Phosphorus-doped crystals that contain arsenic compared by distance to the site's neighbours and substitution energy

This memo covers 10 phosphorus-doped crystals that contain arsenic. Their distance to the site's neighbours and substitution energy come from MACE-MPA-0 calculations run in MACE and are given in the table that follows.

```
crystal   crystal structure                                                               defect  mean distance to neighbours (Å)  substitution energy (eV)
Mg2As2O7               C2/m                                            P-doped, cell of 33 atoms                            1.555                      -3.9
Cu3AsS4              Pmn2_1                                            P-doped, cell of 32 atoms                            2.115                      -0.5
ZnGeAs2               I-42d                                            P-doped, cell of 32 atoms                            2.397                      -0.1
Ga5SbAs4                 Cm                                            P-doped, cell of 30 atoms                            2.403                      -0.2
Al4SbAs3                R3m                                            P-doped, cell of 32 atoms                            2.412                      -0.2
Al2InAs3               C222                                            P-doped, cell of 24 atoms                            2.448                      -0.2
AlIn2As3              I-4m2                                            P-doped, cell of 30 atoms                            2.497                      -0.1
AlIn5As6                 Cm                                            P-doped, cell of 24 atoms                            2.559                       0.0
Cu4SbAs                P4mm  P-doped, +2.25% biaxial strain in the (001) plane, cell of 24 atoms                            2.647                       0.2
YAs               rock salt                                            P-doped, cell of 32 atoms                            2.882                      -0.1
```

The highest substitution energy in the table belongs to P-doped Cu4SbAs, and the lowest substitution energy belongs to P-doped Mg2As2O7. Sorting by distance to the site's neighbours and by substitution energy gives broadly similar orders, since crystals with a larger distance to the site's neighbours tend to have a higher substitution energy. A counterexample: P-doped Al2InAs3 (distance to the site's neighbours 2.448 Å, substitution energy -0.2 eV) and P-doped ZnGeAs2 (distance to the site's neighbours 2.397 Å, substitution energy -0.1 eV). The distance to the site's neighbours of P-doped Al2InAs3 is larger, yet its substitution energy is lower.

The defects are neutral, and their energies are for atoms exchanged with the pure elements.